### Calculated minimum direct gap and lattice parameter a of crystals of space group C222_1 that contain oxygen

The table lists the minimum direct gap and lattice parameter a of 8 crystals of space group C222_1 that contain oxygen, calculated with PBEsol in Quantum ESPRESSO.

```
crystal    minimum direct gap (eV)  a (Å)
Li2HgGeO4                    1.525   7.53
SiGeO4                       4.366   7.06
AlPO4                        5.536   7.13
SiO2                         5.617   4.98
Na2ZnGeO4                    2.743   7.66
GaPO4                        4.579   6.97
SnSiO4                       3.003   7.19
Y3TaO7                       3.798   7.46
```

Na2ZnGeO4 has the largest lattice parameter a, 7.66 Å, and SiO2 the smallest, 4.98 Å. In most cases, the crystals with the larger lattice parameter a have the smaller minimum direct gap. Compare AlPO4 with SiGeO4: lattice parameter a 7.13 Å against 7.06 Å, minimum direct gap 5.536 eV against 4.366 eV. The lattice parameter a of AlPO4 is larger, and still its minimum direct gap is larger.